Let us work through a set of 12 crystals that contain barium. Their shear modulus, minimum direct gap and elastic constant C13 were calculated with VASP 6.6.1 at the r2SCAN level and are listed below.

\begin{tabular}{lrrr}
\hline
crystal & shear modulus (GPa) & minimum direct gap (eV) & C13 (GPa) \\
\hline
Ba2InSbO6 (P4/mmm) & 85.3 & 1.6 & 75 \\
BaGeF6 (R-3m) & 28.6 & 6.9 & 29 \\
BaCu2S2 (I4/mmm) & 33.5 & 0.7 & 45 \\
BaZr2PbO6 (P4/mmm) & 90.7 & 3.9 & 89 \\
Ba2HfTiO6 (P4mm) & 103.9 & 3.0 & 89 \\
BaTaNO2 (P4/mmm) & 136.8 & 0.7 & 104 \\
BaPbO2 (P4/mmm) & 42.3 & 0.9 & 50 \\
BaAgAs (P6\_3/mmc) & 32.5 & 0.3 & 26 \\
Ba2TaAlO6 (P4/mmm) & 117.5 & 1.7 & 111 \\
BaMg2Bi2 (P-3m1) & 24.4 & 1.1 & 20 \\
BaTiF6 (R-3m) & 27.6 & 5.1 & 27 \\
BaSiF6 (R-3m) & 29.7 & 8.8 & 31 \\
\hline
\end{tabular}

The highest shear modulus in the table belongs to BaTaNO2 (136.8 GPa). The lowest belongs to BaMg2Bi2 (24.4 GPa). There is a clear tendency here: where the shear modulus is higher, the elastic constant C13 is usually higher too. A departure from this is found for BaAgAs and BaGeF6. Although the shear modulus of BaAgAs is higher (32.5 GPa versus 28.6 GPa), its elastic constant C13 is lower (26 GPa versus 29 GPa). Among the crystals, 6 contain oxygen. Their shear modulus averages 96.1 GPa, and that of the other crystals averages 29.4 GPa.